The table lists the electron affinity, ionisation energy and minimum direct gap of 18 films with (11-20) faces, all calculated with SCAN in VASP. All structures had been relaxed with PBE before the properties were calculated with a different method.

<table>
<tr><th>crystal</th><th>crystal structure</th><th>film</th><th>electron affinity (eV)</th><th>ionisation energy (eV)</th><th>minimum direct gap (eV)</th></tr>
<tr><td>SiC2(11-20)</td><td>P3m1</td><td>8.8 Å</td><td>4.9</td><td>5.0</td><td>0.30</td></tr>
<tr><td>Pb2SeS(11-20)</td><td>R-3m</td><td>10.8 Å</td><td>4.4</td><td>4.6</td><td>0.32</td></tr>
<tr><td>RhAgO2(11-20)</td><td>R-3m</td><td>6.2 Å</td><td>4.3</td><td>4.7</td><td>0.53</td></tr>
<tr><td>Sc3AlN4(11-20)</td><td>R-3m</td><td>7.8 Å</td><td>2.9</td><td>3.5</td><td>0.57</td></tr>
<tr><td>GeTe(11-20)</td><td>–</td><td>13 Å, Ge at the surface</td><td>4.2</td><td>4.9</td><td>0.74</td></tr>
<tr><td>Ge(11-20)</td><td>P6_3/mmc</td><td>12.2 Å, H-capped</td><td>3.5</td><td>4.5</td><td>1.03</td></tr>
<tr><td>AlGaInAs3(11-20)</td><td>P3m1</td><td>10.4 Å</td><td>4.1</td><td>5.2</td><td>1.19</td></tr>
<tr><td>Ga2In3Sb2As3(11-20)</td><td>R3m</td><td>4.4 Å</td><td>3.8</td><td>5.2</td><td>1.65</td></tr>
<tr><td>Al2InAs3(11-20)</td><td>P3m1</td><td>8.3 Å</td><td>4.0</td><td>5.5</td><td>1.69</td></tr>
<tr><td>Mg2ZnCdO4(11-20)</td><td>P3m1</td><td>8.4 Å</td><td>4.1</td><td>5.9</td><td>1.79</td></tr>
<tr><td>Al4GaP5(11-20)</td><td>R3m</td><td>3.9 Å</td><td>3.7</td><td>6.2</td><td>2.56</td></tr>
<tr><td>ScAlN2(11-20)</td><td>P3m1</td><td>10.0 Å</td><td>1.9</td><td>4.4</td><td>2.59</td></tr>
<tr><td>LaLu2YO6(11-20)</td><td>–</td><td>8 Å, Y at the surface</td><td>1.5</td><td>4.7</td><td>3.35</td></tr>
<tr><td>LaLuO3(11-20)</td><td>P3m1</td><td>7.5 Å</td><td>1.1</td><td>4.4</td><td>3.58</td></tr>
<tr><td>CsNaCl2(11-20)</td><td>R-3m</td><td>6.7 Å</td><td>1.1</td><td>5.8</td><td>4.72</td></tr>
<tr><td>CsKBr2(11-20)</td><td>R-3m</td><td>5.0 Å</td><td>1.1</td><td>6.0</td><td>4.82</td></tr>
<tr><td>BN(11-20)</td><td>wurtzite</td><td>12.8 Å</td><td>2.4</td><td>7.0</td><td>4.85</td></tr>
<tr><td>NaYF4(11-20)</td><td>R-3m</td><td>7.9 Å</td><td>1.2</td><td>8.2</td><td>6.97</td></tr>
</table>

The minimum direct gap ranges from 0.30 eV for SiC2(11-20) up to 6.97 eV for NaYF4(11-20). On the whole, the minimum direct gap is smaller where the electron affinity is larger, although the rule is not strict. Mg2ZnCdO4(11-20) and Sc3AlN4(11-20) provide a counterexample. The electron affinity of Mg2ZnCdO4(11-20) is larger (4.1 eV against 2.9 eV), but the minimum direct gap of Mg2ZnCdO4(11-20) is larger (1.79 eV against 0.57 eV).